The table below lists 11 films with (11-20) faces with their electron affinity, ionisation energy and band gap, all calculated with r2SCAN in GPAW 26.7.0.

| crystal | crystal structure | film | electron affinity (eV) | ionisation energy (eV) | band gap (eV) |
|---|---|---|---|---|---|
| Sr2Au2AsP(11-20) | P-6m2 | 11.0 Å | 3.61 | 3.810 | 0.204 |
| Si(11-20) | R-3 | 16.4 Å, H-capped | 3.99 | 4.472 | 0.484 |
| ZnHgTeSe(11-20) | P3m1 | 10.8 Å | 4.38 | 5.568 | 1.192 |
| CdHg2Te3(11-20) | P3m1 | 6.9 Å | 3.95 | 5.229 | 1.274 |
| InSb(11-20) | wurtzite | 9.4 Å | 3.70 | 5.003 | 1.305 |
| Zn2HgTe3(11-20) | P3m1 | 6.6 Å | 3.65 | 5.374 | 1.723 |
| MgSiN2(11-20) | R-3m | 7.1 Å | 2.47 | 4.256 | 1.787 |
| Zn2TeSe(11-20) | R3m | 6.2 Å | 3.56 | 5.678 | 2.120 |
| ZnPbS2(11-20) | R3m | 3.9 Å | 3.18 | 5.434 | 2.255 |
| MgZn2Te3(11-20) | P3m1 | 8.7 Å | 3.14 | 5.676 | 2.540 |
| LuYO3(11-20) | P3m1 | 5.5 Å | 1.41 | 3.979 | 2.566 |

Among these crystals, ZnHgTeSe(11-20) has the largest electron affinity, at 4.38 eV, and LuYO3(11-20) the smallest electron affinity, at 1.41 eV. There is a general tendency for the band gap to be smaller in crystals whose electron affinity is larger. An exception appears with CdHg2Te3(11-20) and Sr2Au2AsP(11-20). The band gap of CdHg2Te3(11-20) is larger (1.274 eV, against 0.204 eV for Sr2Au2AsP(11-20)), even though CdHg2Te3(11-20) has the larger electron affinity (3.95 eV, against 3.61 eV). Likewise, ZnPbS2(11-20) and MgSiN2(11-20) do not follow the tendency. With 3.18 eV, the electron affinity of ZnPbS2(11-20) is larger than the 2.47 eV of MgSiN2(11-20), but its band gap of 2.255 eV is larger than the 1.787 eV found for MgSiN2(11-20). The mean electron affinity is 3.99 eV among the 3 crystals that contain mercury and 3.13 eV among the rest. Although Sr2Au2AsP(11-20) and Zn2HgTe3(11-20) share nearly the same electron affinity, 3.61 eV and 3.65 eV, they differ clearly in band gap, which is 0.204 eV for Sr2Au2AsP(11-20) and 1.723 eV for Zn2HgTe3(11-20).